**Calculated band gaps for crystals of four elements**

Below are 10 crystals of four elements. We calculated their band gaps with PBE, using ABINIT. Note the difference: the mean atomic mass is not computed. It is fixed by the formula.

| crystal | structure | mean atomic mass (u) | band gap (eV) |
|---|---|---|---|
| Zr4CdGeC2 | P-6m2 | 71.74 | 0.000 |
| In4Sb2AsP | R3m | 101.09 | 0.000 |
| Y2InBN4 | Cm | 44.93 | 0.279 |
| Li2TaNbSe6 | R3 | 76.16 | 0.620 |
| Rb4AuRhC4 | P-3m1 | 68.98 | 0.640 |
| CaZnCd2O4 | Pm | 49.28 | 0.698 |
| CaTi2PbO6 | P4mm | 43.90 | 2.190 |
| Rb3BiSbCl9 | P3m1 | 64.73 | 2.761 |
| Sr2CaZr2O7 | I4mm | 42.48 | 3.154 |
| MgZrAl2O6 | R32 | 26.55 | 3.759 |

Of the crystals listed, 4 contain oxygen. Their band gap averages 2.450 eV, against 0.717 eV for the others. As a rule, a higher mean atomic mass comes with a smaller band gap. There may be exceptions. The trend is not strict. For Rb4AuRhC4 the mean atomic mass is 68.98 u, for Y2InBN4 it is 44.93 u. So Rb4AuRhC4 has the higher mean atomic mass. But the band gap of Rb4AuRhC4 (0.640 eV) is larger than that of Y2InBN4 (0.279 eV). These calculations do not show whether all of these crystals can be made. Some exist only on paper.